## Mean nearest-neighbour distance and density of crystals of space group Imm2

The mean nearest-neighbour distance and density of 13 crystals of space group Imm2 are shown below. They were computed with LAMMPS at the Stillinger-Weber level. Unlike the other values, the mean atomic mass follows directly from the formula.

```json
[
  {"crystal": "Cd2Hg3Te4Se", "mean nearest-neighbour distance (Å)": 2.7362, "density (g/cm³)": 7.21, "mean atomic mass (u)": 141.60},
  {"crystal": "ZnCdHgTe3", "mean nearest-neighbour distance (Å)": 2.7275, "density (g/cm³)": 6.60, "mean atomic mass (u)": 126.86},
  {"crystal": "Zn3Se2S", "mean nearest-neighbour distance (Å)": 2.3922, "density (g/cm³)": 4.88, "mean atomic mass (u)": 64.36},
  {"crystal": "Zn2HgSeS2", "mean nearest-neighbour distance (Å)": 2.4091, "density (g/cm³)": 5.83, "mean atomic mass (u)": 79.07},
  {"crystal": "Cd4HgSe5", "mean nearest-neighbour distance (Å)": 2.6210, "density (g/cm³)": 6.25, "mean atomic mass (u)": 104.51},
  {"crystal": "ZnCd4Te5", "mean nearest-neighbour distance (Å)": 2.7403, "density (g/cm³)": 5.84, "mean atomic mass (u)": 115.30},
  {"crystal": "CdHg2TeSeS", "mean nearest-neighbour distance (Å)": 2.6182, "density (g/cm³)": 7.27, "mean atomic mass (u)": 125.37},
  {"crystal": "Zn3Cd2TeSe4", "mean nearest-neighbour distance (Å)": 2.5318, "density (g/cm³)": 5.57, "mean atomic mass (u)": 86.44},
  {"crystal": "CdHg2Te3", "mean nearest-neighbour distance (Å)": 2.7984, "density (g/cm³)": 7.34, "mean atomic mass (u)": 149.40},
  {"crystal": "ZnCd2Te2S", "mean nearest-neighbour distance (Å)": 2.6067, "density (g/cm³)": 5.56, "mean atomic mass (u)": 96.24},
  {"crystal": "Zn2HgSe3", "mean nearest-neighbour distance (Å)": 2.4859, "density (g/cm³)": 6.43, "mean atomic mass (u)": 94.71},
  {"crystal": "Cd4HgTe5", "mean nearest-neighbour distance (Å)": 2.8020, "density (g/cm³)": 6.31, "mean atomic mass (u)": 128.82},
  {"crystal": "ZnHg2SeS2", "mean nearest-neighbour distance (Å)": 2.4413, "density (g/cm³)": 6.93, "mean atomic mass (u)": 101.61}
]
```

Among these crystals, the density is highest for CdHg2Te3 and lowest for Zn3Se2S. The values are 7.34 g/cm³ and 4.88 g/cm³. Most crystals with a higher mean atomic mass also show a higher density. Compare ZnCd4Te5 and Zn2HgSe3. The mean atomic mass is 115.30 u for ZnCd4Te5 and 94.71 u for Zn2HgSe3. The density is 5.84 g/cm³ for ZnCd4Te5 and 6.43 g/cm³ for Zn2HgSe3. So ZnCd4Te5 has the higher mean atomic mass but the lower density. In ZnCd4Te5, the atoms are heavier than in Zn2HgSe3. Even so, ZnCd4Te5 is less dense. Each of its atoms takes up 32.78 Å³, while each atom of Zn2HgSe3 takes up 24.45 Å³. As density is mass per volume, the larger volume accounts for the difference.